### C-axis Drude plasma energy and c-axis product of resistivity and mean free path of crystals of two elements

Below are the c-axis Drude plasma energy and c-axis product of resistivity and mean free path of 9 crystals of two elements. They were calculated with PBE. The program was VASP. All structures had already been relaxed with PBEsol. This is a different method from the one used for the values.

```
crystal  structure  c-axis Drude plasma energy (eV)  c-axis product of resistivity and mean free path (×10⁻¹⁶ Ω m²)
TiB2        P6/mmm                            3.396                                                            27.4
VSi2        I4/mmm                            4.301                                                            13.3
HfB2        P6/mmm                            4.575                                                            23.1
CuPt          R-3m                            4.973                                                            14.8
PtRh         P-3m1                            6.527                                                             5.6
RhRu         P-3m1                            6.551                                                             6.3
RuMo          R-3m                            7.583                                                             6.1
Ag2Au         R-3m                            7.835                                                            11.1
InAg2         R-3m                            8.283                                                             9.9
```

Crystals with a higher c-axis Drude plasma energy mostly have a smaller c-axis product of resistivity and mean free path. Ag2Au and PtRh go against this tendency. The c-axis Drude plasma energy of Ag2Au is higher, at 7.835 eV against 6.527 eV. Yet its c-axis product of resistivity and mean free path is larger, at 11.1 ×10⁻¹⁶ Ω m² against 5.6 ×10⁻¹⁶ Ω m². InAg2 has the highest c-axis Drude plasma energy in the table, at 8.283 eV. TiB2 has the lowest, at 3.396 eV.